Comparing minimum direct gap and effective electron mass in single layers

The table below lists the minimum direct gap and effective electron mass of 10 single layers. All values were calculated with AM05 in SIESTA.

| crystal | minimum direct gap (eV) | electron mass (mₑ) |
|---|---|---|
| NbSI2 | 0.5 | 0.324 |
| CuSbBr4 | 0.5 | 0.371 |
| AgBiAs2Se6 | 0.5 | 0.123 |
| AgSbBr4 | 1.3 | 0.461 |
| AgBiP2Se6 | 1.5 | 0.198 |
| NaSbBr4 | 2.2 | 0.516 |
| LiSbBr4 | 2.2 | 0.423 |
| ZnCd3Br8 | 3.7 | 0.386 |
| ZnCd3F8 | 4.0 | 0.597 |
| ZnCd3Cl8 | 4.3 | 0.503 |

As a rule, crystals with a larger effective electron mass also have a larger minimum direct gap, though the rule does not hold in every case. CuSbBr4 does not follow this pattern. Its effective electron mass of 0.371 mₑ is larger than the 0.198 mₑ of AgBiP2Se6, yet its minimum direct gap, 0.5 eV, is smaller than that of AgBiP2Se6 (1.5 eV). Let us look at one more case that does not follow the pattern. For AgSbBr4 the effective electron mass is 0.461 mₑ and for ZnCd3Br8 it is 0.386 mₑ, so AgSbBr4 has the larger effective electron mass. Even so, its minimum direct gap of 1.3 eV is smaller than the value of 3.7 eV for ZnCd3Br8. It helps to compare groups. Among the 3 crystals that contain cadmium, the minimum direct gap averages 4.0 eV, whereas the remaining crystals average 1.2 eV.